The table lists the density of states near the Fermi level, density and volume per atom of 8 crystals of four elements, calculated with PBEsol in VASP. Mean atomic masses are taken from the chemical formula, not calculated.

| crystal | mean atomic mass (u) | DOS within 0.2 eV of the Fermi level (states/eV per atom) | density (g/cm³) | volume per atom (Å³) |
|---|---|---|---|---|
| YSc2B2N5 (Immm) | 27.0 | 0.174 | 4.4 | 10.311 |
| TiTaCr2C2 (P4mm) | 59.5 | 0.419 | 9.0 | 10.975 |
| CoPdSiGe (P4mm) | 66.5 | 0.534 | 8.4 | 13.181 |
| Ba2TaIrO6 (P4/mmm) | 74.4 | 0.270 | 9.3 | 13.281 |
| Ni6Ag2BiSb (Pmm2) | 89.9 | 0.745 | 9.9 | 15.147 |
| AgAuPd2Ge2 (P3m1) | 110.5 | 0.438 | 11.5 | 16.017 |
| Hf6FeTeS (P-6) | 142.9 | 0.681 | 12.9 | 18.444 |
| BaCaPd4Bi4 (I4/mmm) | 143.9 | 0.550 | 9.3 | 25.624 |

Every crystal holds the same position in the volume per atom ranking as in the mean atomic mass ranking. The volume per atom ranges from 10.311 Å³ for YSc2B2N5 to 25.624 Å³ for BaCaPd4Bi4. Averaged over the 3 crystals that contain palladium, the volume per atom is 18.274 Å³, against 13.632 Å³ for the rest. Not all of these crystals are necessarily accessible in practice. Some have so far only been computed.